## Ionisation energy and band gap of films that contain aluminium

This brief covers 17 films that contain aluminium. For each, it gives ionisation energy and band gap. The values come from r2SCAN+rVV10 calculations run in VASP. Before these calculations, each structure was relaxed with r2SCAN.

| crystal | crystal structure | film | ionisation energy (eV) | band gap (eV) |
|---|---|---|---|---|
| Al2GaN3(11-20) | P-3m1 | 8.7 Å | 4.875 | 0.860 |
| Al2InSbAs2(100) | Imm2 | 10.5 Å | 5.144 | 0.857 |
| AlInAsP(100) | Pmn2_1 | 4.1 Å | 5.839 | 2.190 |
| InAlSb2(11-20) | R3m | 11.2 Å | 4.947 | 0.829 |
| AlBSb2(11-20) | R3m | 8.0 Å | 4.972 | 0.575 |
| GaAlAs2(11-20) | R3m | 8.0 Å | 5.460 | 1.379 |
| AlBSbN(11-20) | P3m1 | 3.4 Å | 5.058 | 2.006 |
| AlInAs2(11-20) | R3m | 8.4 Å | 5.456 | 1.528 |
| Al2CO(11-20) | P-6m2 | 6.9 Å | 5.411 | 2.659 |
| ScAl3N4(11-20) | P3m1 | 8.0 Å | 5.125 | 2.891 |
| AlBN2(11-20) | P3m1 | 8.6 Å | 5.361 | 3.153 |
| Al3BiSbAs(11-20) | P3m1 | 8.6 Å | 4.989 | 0.957 |
| AlN(110) | zinc blende | 6.2 Å | 5.948 | 2.964 |
| Sc2AlN3(001) | I4/mmm | 13.1 Å | 3.199 | 0.505 |
| AlGa2As3(11-20) | P3m1 | 10.0 Å | 5.335 | 1.061 |
| Al2SbAs(11-20) | R3m | 8.4 Å | 5.339 | 1.191 |
| Al3SbAs2(11-20) | P3m1 | 8.3 Å | 5.374 | 1.207 |

At the top of the band gap range is AlBN2(11-20), with 3.153 eV. At the bottom is Sc2AlN3(001), with 0.505 eV. Sorting by band gap roughly sorts by ionisation energy too. The crystals with a larger band gap mostly show a higher ionisation energy.

The trend fails for ScAl3N4(11-20) and GaAlAs2(11-20). By band gap, ScAl3N4(11-20) is ahead: 2.891 eV against 1.379 eV. By ionisation energy, the result is lower for ScAl3N4(11-20): 5.125 eV against 5.460 eV. A mean band gap of 1.089 eV holds for the 7 crystals that contain antimony. The remaining ones average 1.919 eV.